# Table of volume per atom, minimum direct gap and formation energy for crystals that contain yttrium

The table below gives the volume per atom, minimum direct gap and formation energy of 6 crystals that contain yttrium, as calculated with RPBE in SIESTA.

```
crystal	structure	volume per atom (Å³)	minimum direct gap (eV)	formation energy (eV/atom)
Y2O3	R-3c	15.1	4.7	-3.46
LaYSc2O6	R3	15.1	4.1	-3.33
KYHf2O6	Amm2	14.4	4.5	-3.12
LiYZrHfO6	I-4	13.3	3.9	-3.05
YAlGaN3	Imm2	11.5	1.2	-0.82
Y2HfSiO7	Cm	15.2	4.9	-3.26
```

The formation energy ranges from −3.46 eV/atom for Y2O3 to −0.82 eV/atom for YAlGaN3. Where the volume per atom is larger, the formation energy is mostly lower. Against this tendency, Y2HfSiO7 has a larger volume per atom than Y2O3 (15.2 Å³ against 15.1 Å³) and still a higher formation energy (−3.26 eV/atom against −3.46 eV/atom).